Crystals that contain cadmium: elastic constant C11 and minimum optical phonon frequency

The table gives calculated values of the elastic constant C11 and minimum optical phonon frequency for 14 crystals that contain cadmium. The calculations were done in VASP 6.6.1 with r2SCAN. It should be said that the mean atomic mass is taken from the formula and not from the calculations.

| crystal | structure | mean atomic mass (u) | C11 (GPa) | min. optical phonon at Γ (cm⁻¹) |
|---|---|---|---|---|
| KCdBi | P4/nmm | 120 | 45.9 | 27 |
| Mg2CdBi2 | P-3m1 | 116 | 58.1 | 48 |
| InCd3 | Cu3Au type | 113 | 82.8 | 56 |
| YCdPd | half-Heusler | 103 | 118.3 | 115 |
| CaCd2Sb2 | P-3m1 | 102 | 86.3 | 47 |
| CsKCdSe2 | P-4m2 | 88 | 36.1 | 49 |
| ZrCdCu2Se4 | I-42m | 81 | 74.2 | 44 |
| MgCd3Se2S2 | R3m | 73 | 82.8 | 29 |
| InCdPS | R3m | 73 | 106.9 | 48 |
| CaCd2P2 | P-3m1 | 65 | 122.7 | 77 |
| CsCdF3 | cubic perovskite | 60 | 118.5 | 82 |
| CdGeN2 | R-3m | 53 | 99.5 | 84 |
| CdF2 | fluorite | 50 | 190.6 | 235 |
| CdCN2 | R-3m | 38 | 120.9 | 197 |

As a rough trend, the elastic constant C11 is higher for crystals whose minimum optical phonon frequency is higher. CsKCdSe2 and MgCd3Se2S2 go against this tendency. CsKCdSe2 has the higher minimum optical phonon frequency of the two (49 cm⁻¹ against 29 cm⁻¹), but its elastic constant C11 (36.1 GPa) is lower than that of MgCd3Se2S2 (82.8 GPa). Another case that does not fit is the comparison of YCdPd with CaCd2P2. Here YCdPd reaches a higher minimum optical phonon frequency of 115 cm⁻¹, compared with 77 cm⁻¹ for CaCd2P2, and yet its elastic constant C11 of 118.3 GPa is lower than the 122.7 GPa of CaCd2P2. Looking at the elastic constant C11, the two ends of the range are CdF2 with 190.6 GPa and CsKCdSe2 with 36.1 GPa. For the crystals that contain selenium, 3 in total, the mean elastic constant C11 is 64.4 GPa. For the rest it is 104.6 GPa.